# Worked example: the density of states near the Fermi level and work function of films with (110) faces

The following table gives calculated values for the density of states near the Fermi level and work function of 9 films with (110) faces. The calculations were carried out in SIESTA with optB88-vdW. All structures had been relaxed beforehand, using PBEsol.

| crystal | crystal structure | film | DOS within 0.2 eV of the Fermi level (states/eV per atom) | work function (eV) |
|---|---|---|---|---|
| Fe2NiPt(110) | Pmmm | 4.2 Å | 1.10 | 4.8 |
| CoPd(110) | Pmmm | 4.2 Å | 0.96 | 5.2 |
| V2W3(110) | C2/m | 8.2 Å | 0.92 | 4.2 |
| CdCoIrSi(110) | P4mm | 6.0 Å | 0.87 | 4.6 |
| MgZrInRu(110) | P4mm | 9.3 Å | 0.72 | 3.8 |
| TiAlRu2(110) | Heusler | 8.5 Å | 0.67 | 4.5 |
| Y3Mg2CdPt3(110) | – | 8 Å, Mg at the surface | 0.62 | 3.3 |
| NbNiSi(110) | half-Heusler | 9.9 Å | 0.45 | 4.4 |
| LaC2(110) | I4/mmm | 16.5 Å | 0.34 | 2.4 |

Among these crystals, the work function is largest for CoPd(110) and smallest for LaC2(110), with values of 5.2 eV and 2.4 eV respectively. In most cases, a crystal whose work function is larger also has a density of states near the Fermi level that is higher. Not every crystal fits this picture. For TiAlRu2(110) the work function is 4.5 eV, which is larger than the 4.2 eV of V2W3(110), but for V2W3(110) the density of states near the Fermi level is 0.92 states/eV per atom, and that of TiAlRu2(110), 0.67 states/eV per atom, is lower. The same kind of deviation appears for NbNiSi(110) and MgZrInRu(110). The work function is larger for NbNiSi(110) (4.4 eV) than for MgZrInRu(110) (3.8 eV), and yet NbNiSi(110) has the lower density of states near the Fermi level, 0.45 states/eV per atom compared with 0.72 states/eV per atom.